**Ionisation energy and band gap across films that contain boron**

We look at 10 films that contain boron. Their ionisation energy and band gap were calculated with LDA. The code was VASP 6.6.1. Geometry: relaxed with PBE before the calculations shown here.

| crystal | crystal structure | film | ionisation energy (eV) | band gap (eV) |
|---|---|---|---|---|
| Ca3BN3(110) | P4/mmm | 7.6 Å | 3.25 | 0.8 |
| LiBC(11-20) | P6_3/mmc | 5.5 Å | 4.45 | 0.8 |
| AlBAs2(11-20) | R3m | 16.7 Å | 4.87 | 0.2 |
| B2PN(11-20) | R3m | 8.7 Å | 5.06 | 0.2 |
| BP(10-10) | wurtzite | 13.9 Å | 5.16 | 0.4 |
| AlBN2(11-20) | P3m1 | 8.6 Å | 5.43 | 2.7 |
| AlB2N3(100) | Imm2 | 4.1 Å | 5.79 | 1.1 |
| LaBO3(010) | P2_1/m | 10.3 Å | 6.71 | 3.7 |
| BN(110) | zinc blende | 12.8 Å | 6.99 | 2.4 |
| LiGeBO4(100) | I-4 | 9.1 Å | 7.50 | 3.2 |

Compare ionisation energy and band gap. In most cases, the crystal with the higher ionisation energy also has the larger band gap. The tendency does not hold for B2PN(11-20) and Ca3BN3(110). The ionisation energy is 5.06 eV for B2PN(11-20) and 3.25 eV for Ca3BN3(110). The band gap is 0.2 eV for B2PN(11-20) and 0.8 eV for Ca3BN3(110), so smaller for B2PN(11-20).